### Point defects in crystals that contain nitrogen compared by change in volume per atom, density of states near the Fermi level and distance to the site's neighbours

For 9 point defects in crystals that contain nitrogen, the table gives change in volume per atom, density of states near the Fermi level and distance to the site's neighbours as calculated with LDA in CP2K.

| crystal | crystal structure | defect | change in volume (%) | DOS within 0.4 eV of the Fermi level (states/eV per atom) | mean distance to neighbours (Å) |
|---|---|---|---|---|---|
| Ga4As3N | Cm | 16.7% Ge | -0.341 | 0.152 | 2.434 |
| YSc4N5 | I4/mmm | 20% O | -1.369 | 0.129 | 2.310 |
| VN | NiAs type | 25% S | 11.872 | 0.582 | 2.310 |
| Zr3CN2 | I4/mmm | 25% O | -0.209 | 0.269 | 2.300 |
| ZrN | rock salt | 25% C | 1.884 | 0.278 | 2.275 |
| Ti5CN4 | R-3m | 20% Zr | 5.444 | 0.344 | 2.218 |
| AlGaPN | Pmm2 | Zn-doped, cell of 32 atoms | -0.352 | 0.123 | 2.190 |
| GaInSbN | P3m1 | 25% Sn | 3.962 | 0.234 | 2.096 |
| Ti4ZnPbN2 | P-6m2 | 25% O | 0.043 | 0.583 | 2.067 |

A tendency is clear: where the change in volume per atom is larger, the density of states near the Fermi level is mostly higher too. Compare Ti5CN4 with 20% Zr with Ti4ZnPbN2 with 25% O: Ti5CN4 with 20% Zr has the larger change in volume per atom, 5.444 % against 0.043 %, and still its density of states near the Fermi level (0.344 states/eV per atom) is lower than that of Ti4ZnPbN2 with 25% O (0.583 states/eV per atom).